This table gives calculated mean nearest-neighbour distance, density and band gap for 16 crystals that contain silver. The calculations used GFN1-xTB and were run in tblite. The mean atomic mass comes straight from the formula, not from the calculations.

```
crystal             mean nearest-neighbour distance (Å)  density (g/cm³)  mean atomic mass (u)  band gap (eV)
LiAg3Cl4 (P-43m)                                 2.4045             3.98                 59.04          3.057
AgCl (zinc blende)                               2.6198             4.30                 71.66          2.646
Ag4BrCl3 (P-43m)                                 2.6375             4.48                 77.22          2.642
AgCl (P6_3/mmc)                                  2.6250             4.60                 71.66          2.523
NaLiAg6I8 (F-43m)                                2.8217             4.92                105.77          2.863
CuAgBr2 (R3m)                                    2.5592             4.96                 82.81          2.131
CuAgBr2 (P3m1)                                   2.5598             4.96                 82.81          2.122
CdAg6Cl8 (Fm-3m)                                 2.6488             5.14                 69.55          2.094
CdAg2I4 (I-42m)                                  2.8329             5.23                119.39          2.747
AgMo6S8 (R-3)                                    2.5302             5.47                 62.67          0.000
Ag3BrCl2 (Immm)                                  2.7808             5.75                 79.07          1.728
Ag2IBr (P4mm)                                    2.8699             5.98                105.64          2.439
CuAgBr2 (P4/mmm)                                 2.8238             6.06                 82.81          1.335
LiAg3I4 (C2/m)                                   3.0003             6.19                104.77          1.912
AgCl (CsCl type)                                 2.9110             6.27                 71.66          1.422
AgI (CsCl type)                                  3.2740             7.22                117.39          0.536
```

AgI has the highest density in the table, at 7.22 g/cm³. LiAg3Cl4 has the lowest density, at 3.98 g/cm³. On the whole, the band gap drops as the density rises, though not in every case.

LiAg3I4 and AgMo6S8 are an exception. LiAg3I4 has a higher density than AgMo6S8 (6.19 g/cm³ and 5.47 g/cm³), but a larger band gap (1.912 eV and 0.000 eV). In the table, 5 crystals contain iodine. Their mean density is 5.91 g/cm³, compared with 5.09 g/cm³ for the rest.